# Formation energy and mean nearest-neighbour distance computed for crystals that contain rhodium

The formation energy and mean nearest-neighbour distance of 9 crystals that contain rhodium are given in the table. All of them were obtained from calculations with PBE in GPAW 26.7.0.

```
crystal	structure	formation energy (eV/atom)	mean nearest-neighbour distance (Å)
NiRhRu	P3m1	0.094	2.59
Ti3Al3RhRu5	P4mm	-0.762	2.61
Al3PtRh2	Cmmm	-1.005	2.62
Li2ScTaRh4	R-3m	-0.588	2.63
Rh3Mo	P6_3/mmc	-0.252	2.70
MnNiRhGe	F-43m	-0.261	2.58
CuRh	R-3m	0.067	2.65
Al3Rh2Ir	Cmmm	-1.005	2.60
CuRh	CsCl type	0.157	2.59
```

I could not find any clear connection between the formation energy and the mean nearest-neighbour distance in these crystals. Of the crystals in the table, Rh3Mo has the largest mean nearest-neighbour distance (2.70 Å) and MnNiRhGe the smallest mean nearest-neighbour distance (2.58 Å).

Calculations of this sort don't establish that each crystal can be made, and some of them exist only on paper.